## Table of elastic constant C11, elastic constant C44 and transverse speed of sound for crystals that contain lithium

The data cover 11 crystals that contain lithium. For each one the table gives the elastic constant C11, elastic constant C44 and transverse speed of sound. We calculated them with PET-MAD-S 1.6, using UPET.

```
crystal,C11 (GPa),C44 (GPa),transverse speed of sound (km/s)
LiInTe2 (P3m1),44.47,5,1.37
Li2MoGeSe6 (R-3),74.26,15,1.92
Na2LiBr2Cl (P3m1),37.98,16,2.03
Li4AgBr5 (R-3m),53.26,17,2.04
Li6CdCl8 (Fm-3m),51.78,22,2.70
LiMg (CsCl type),34.65,27,3.43
LiAgH3 (R3c),80.35,29,2.36
LiTa2SbN4 (I-4m2),449.30,50,3.01
LiMgAlF6 (P312),168.14,69,4.27
LiTaO3 (R3c),231.33,92,3.45
Li2VSbO6 (R-3),294.64,121,4.68
```

Li2VSbO6 has the highest transverse speed of sound in the table, 4.68 km/s. LiInTe2 has the lowest transverse speed of sound, 1.37 km/s. As a rule of thumb, a higher elastic constant C44 comes with a higher transverse speed of sound in this table. Some crystals do not follow it. One exception is LiAgH3. It has a higher elastic constant C44 than Li6CdCl8 (29 GPa against 22 GPa), but its transverse speed of sound is lower (2.36 km/s against 2.70 km/s).